### Calculated mean nearest-neighbour distance and Young's modulus of crystals of space group I4mm that contain oxygen

Listed below are the mean nearest-neighbour distance and Young's modulus of 8 crystals of space group I4mm that contain oxygen, as calculated in the unnamed plane-wave code with r2SCAN.

| crystal | mean nearest-neighbour distance (Å) | Young's modulus (GPa) |
|---|---|---|
| BaSr2CaSb2O | 2.825 | 59.19 |
| Ca4BiAsO | 2.628 | 90.41 |
| KNa2CuO2 | 2.107 | 20.72 |
| BaSr3Sb2O | 2.921 | 65.46 |
| Ca4BiPO | 2.594 | 92.65 |
| BaCa3Sb2O | 2.776 | 64.11 |
| Ca4BiSbO | 2.712 | 80.87 |
| KNa2AgO2 | 2.204 | 22.24 |

There is no evident relation in this table between the Young's modulus of a crystal and its mean nearest-neighbour distance. Among these crystals, the mean nearest-neighbour distance is largest for BaSr3Sb2O (2.921 Å) and smallest for KNa2CuO2 (2.107 Å). Replacing one element by the next member of its group, as in Ca4BiPO 2.594 Å, Ca4BiAsO 2.628 Å, Ca4BiSbO 2.712 Å, raises the mean nearest-neighbour distance at each step.